## Point defects in crystals that contain nitrogen and their maximum atomic spin moment and gap between filled and empty levels

Let's start with the table. It has 12 point defects in crystals that contain nitrogen, and the maximum atomic spin moment and gap between filled and empty levels for each come from calculations with PBEsol in CP2K. Just so it's clear, the relaxation of the structures was done earlier, with PBE.

```
crystal,crystal structure,defect,max. spin moment of an atom (μB),gap between filled and empty levels (eV)
Ge3N4,I-43d,"N vacancy, cell of 27 atoms",0.2,0.000
Al5GaN6,Cm,"N vacancy (site 6 of 6), cell of 35 atoms",0.3,0.000
Si3Ge3N8,Pm,"N vacancy (site 2 of 8), cell of 27 atoms",0.3,0.000
Si2N2O,Cmc2_1,"N vacancy, cell of 39 atoms",0.4,0.703
TaNO,P2_1/c,"C-doped, cell of 24 atoms",0.4,0.000
SiGeN2O,P2_1,"Sb-doped, cell of 30 atoms",0.4,0.368
MgSiN2,Pna2_1,"Mg vacancy, cell of 31 atoms",0.5,0.000
GaIn3N4,P-43m,"Ga vacancy, cell of 31 atoms",0.7,0.109
Si3N4,P6_3/m,"C-doped, cell of 42 atoms",0.7,0.867
TaNbAl2N4O2,P1,25% C,0.7,0.760
Si5GeN8,I-4,"C-doped, cell of 28 atoms",0.7,0.900
Ge3Sn3N8,P-6,"H interstitial, cell of 29 atoms",0.9,0.481
```

If you sort by maximum atomic spin moment, you'll see that the gap between filled and empty levels mostly goes up along with it, so a larger maximum atomic spin moment tends to come with a larger gap between filled and empty levels. If you compare the Ga vacancy in GaIn3N4 with the N vacancy in Si2N2O, it goes against the trend. The Ga vacancy in GaIn3N4 has the larger maximum atomic spin moment (0.7 μB against 0.4 μB), and still its gap between filled and empty levels (0.109 eV) is smaller than that of the N vacancy in Si2N2O (0.703 eV). Going by the trend, the H interstitial in Ge3Sn3N8 has the larger maximum atomic spin moment, 0.9 μB against 0.7 μB for C-doped Si3N4, so one would expect the usual ordering in gap between filled and empty levels. It does not hold here either, since 0.481 eV for the H interstitial in Ge3Sn3N8 is smaller than 0.867 eV for C-doped Si3N4.